### Volume per atom and band gap of crystals of space group P-4m2 that contain selenium

Below you find the volume per atom and band gap of 10 crystals of space group P-4m2 that contain selenium. None of these values were measured. They were calculated with PBEsol in Quantum ESPRESSO. The average atomic mass is given for reference. It follows from the formula of each crystal.

```
crystal      mean atomic mass (u)  volume per atom (Å³)  band gap (eV)
ZrHf2NbSe8                     98                  22.4           0.00
MgMn3Se4                       63                  23.9           1.30
AlAgSe2                        73                  24.1           0.65
MgZnSe2                        62                  24.2           1.74
In3CuAs2Se2                    89                  26.1           0.00
MgCdSe2                        74                  27.2           1.40
MgHgSe2                        96                  27.4           0.53
Hg4Se3S                       134                  28.0           0.00
Mg2TeSe                        64                  29.6           1.88
Cd4Te3Se                      114                  32.7           0.49
```

Here one element moves down its group: MgZnSe2 1.74 eV, MgCdSe2 1.40 eV, MgHgSe2 0.53 eV. The band gap becomes smaller with every step. A pattern appears when we sort by mean atomic mass. As the mean atomic mass becomes higher, the band gap mostly becomes smaller. Some crystals may break the pattern. Take Cd4Te3Se and In3CuAs2Se2 as a counterexample. Their mean atomic mass values are 114 u and 89 u. Their band gap values are 0.49 eV and 0.00 eV. So Cd4Te3Se has the higher mean atomic mass, but its band gap is larger. Now split the table into two groups. 5 crystals contain magnesium. Their mean band gap is 1.37 eV. The remaining crystals have a mean band gap of 0.23 eV.